**Calculated density and band gap, crystals that contain sodium**

For 13 crystals that contain sodium, the density and band gap were calculated with optB86b-vdW using VASP 6.6.1. The results are tabulated below.

| crystal | structure | density (g/cm³) | band gap (eV) |
|---|---|---|---|
| NaTiBrN | R3m | 4.260 | 0.000 |
| NaSeCN | R3m | 2.497 | 2.946 |
| Na3As | P6_3/mmc | 2.408 | 0.161 |
| KNaAl2Ge2 | P4mm | 3.044 | 0.000 |
| NaHF2 | R-3m | 2.167 | 6.980 |
| NaNbO3 | R-3 | 4.245 | 4.070 |
| NaCSN | R3m | 1.746 | 3.609 |
| Na3ClO | Pm-3m | 2.210 | 2.151 |
| NaCNO | R3m | 1.940 | 4.454 |
| NaMgAs | P4/nmm | 2.959 | 1.065 |
| Na2CdSn | P6_3/mmc | 4.237 | 0.000 |
| NaWO3 | cubic perovskite | 7.133 | 0.000 |
| Na3Bi | P6_3/mmc | 3.765 | 0.000 |

In most cases, a crystal with a larger band gap showed a lower density. Against this tendency, the density of NaNbO3 (4.245 g/cm³) was higher than that of Na3As (2.408 g/cm³), even though NaNbO3 had the larger band gap (4.070 eV against 0.161 eV).